I've put the volume per atom, band gap and density of 10 crystals of space group R3m that contain carbon into the table below. The figures come from PBE+D3 calculations run in CP2K. Unlike the other values, the mean atomic mass does not depend on the calculations, only on the formula.

```json
[
  {"crystal": "CuCSN", "volume per atom (Å³)": 16.97, "band gap (eV)": 2.1, "density (g/cm³)": 2.975, "mean atomic mass (u)": 30.4},
  {"crystal": "SiC", "volume per atom (Å³)": 10.36, "band gap (eV)": 2.1, "density (g/cm³)": 3.214, "mean atomic mass (u)": 20.0},
  {"crystal": "CuCNO", "volume per atom (Å³)": 12.59, "band gap (eV)": 1.3, "density (g/cm³)": 3.481, "mean atomic mass (u)": 26.4},
  {"crystal": "CuSeCN", "volume per atom (Å³)": 19.60, "band gap (eV)": 1.8, "density (g/cm³)": 3.570, "mean atomic mass (u)": 42.1},
  {"crystal": "Si2GeC", "volume per atom (Å³)": 16.01, "band gap (eV)": 0.0, "density (g/cm³)": 3.651, "mean atomic mass (u)": 35.2},
  {"crystal": "CuTeCN", "volume per atom (Å³)": 23.54, "band gap (eV)": 1.3, "density (g/cm³)": 3.829, "mean atomic mass (u)": 54.3},
  {"crystal": "GeSiC2", "volume per atom (Å³)": 11.77, "band gap (eV)": 0.6, "density (g/cm³)": 4.398, "mean atomic mass (u)": 31.2},
  {"crystal": "Li2Sn2C3", "volume per atom (Å³)": 14.30, "band gap (eV)": 0.0, "density (g/cm³)": 4.766, "mean atomic mass (u)": 41.0},
  {"crystal": "SiSnC2", "volume per atom (Å³)": 13.89, "band gap (eV)": 0.0, "density (g/cm³)": 5.105, "mean atomic mass (u)": 42.7},
  {"crystal": "GeSn2C", "volume per atom (Å³)": 20.52, "band gap (eV)": 0.0, "density (g/cm³)": 6.516, "mean atomic mass (u)": 80.5}
]
```

CuTeCN has the largest volume per atom in the table, at 23.54 Å³, and SiC the smallest, at 10.36 Å³. If you compare two crystals, the one with the higher mean atomic mass usually has the larger volume per atom as well. Take SiSnC2 and CuCSN, which do not fit: the mean atomic mass of SiSnC2 is higher (42.7 u, against 30.4 u for CuCSN), whilst its volume per atom is smaller (13.89 Å³, against 16.97 Å³). With a mean atomic mass of 42.1 u, CuSeCN is very close to SiSnC2 at 42.7 u. Their volume per atom is another matter, at 19.60 Å³ and 13.89 Å³ respectively. The mean volume per atom is 13.01 Å³ for the 4 crystals that contain silicon and 17.92 Å³ for all the others.